## Table of densities of states near the Fermi level for crystals of space group P-6m2

For 8 crystals of space group P-6m2 I give here the densities of states near the Fermi level. The values come from my own calculations with PBEsol, run in SIESTA. Before these calculations I relaxed the crystal structures with a different method, LDA. Unlike the other columns, the mean atomic mass comes from the formula and not from any calculation.

```
crystal,mean atomic mass (u),DOS within 0.2 eV of the Fermi level (states/eV per atom)
CaSnH4,27.14,0.090
CaPbH4,41.88,0.059
Sc2GaP3,42.09,0.239
TiIn2FeO6,42.93,0.293
TiIn2NiO6,43.22,0.147
Nb2VN3,46.46,0.146
MnRu3B2C2,50.47,0.708
MnAu3B2C2,86.44,0.496
```

The highest density of states near the Fermi level in the table belongs to MnRu3B2C2 (0.708 states/eV per atom), the lowest to CaPbH4 (0.059 states/eV per atom). On the whole, the mean atomic mass is higher where the density of states near the Fermi level is higher. Compare Sc2GaP3 and Nb2VN3. Although the density of states near the Fermi level of Sc2GaP3 (0.239 states/eV per atom) is higher than that of Nb2VN3 (0.146 states/eV per atom), the mean atomic mass of Sc2GaP3 (42.09 u) is lower than that of Nb2VN3 (46.46 u).